For 12 crystals that contain nickel, the band gap on the k-point mesh and maximum atomic spin moment were calculated with r2SCAN using VASP. The results are given in the table. The calculations used crystal structures that had been relaxed with PBE+U. Zero stands for any gap under 0.1 eV.

| crystal | gap on the k-point mesh (eV) | max. spin moment of an atom (μB) |
|---|---|---|
| Li3Ni2SbO6 (C2/m) | 2.7 | 1.7 |
| Li2NiOF2 (P4/nmm) | 2.4 | 1.6 |
| Ba3V2NiO9 (P6_3/mmc) | 1.9 | 1.7 |
| Co2NiP2O8 (P2_1/c) | 1.7 | 2.7 |
| Nb2Mn2NiO8 (C2/c) | 1.5 | 4.5 |
| V2NiO3F6 (Cc) | 1.5 | 1.8 |
| Ga2NiO4 (Imma) | 1.4 | 1.7 |
| Ba3NiRu2O9 (P6_3/mmc) | 1.2 | 1.8 |
| Cs3Mn2NiO6 (P1) | 1.1 | 3.6 |
| ScNb2Ni2O9 (Cmc2_1) | 0.0 | 1.4 |
| Ni2Cu2O3 (Fddd) | 0.0 | 1.3 |
| MgZn8NiO10 (Cm) | 0.0 | 1.7 |

Within this table, the maximum atomic spin moment cannot be inferred from the band gap on the k-point mesh. The two show no clear trend.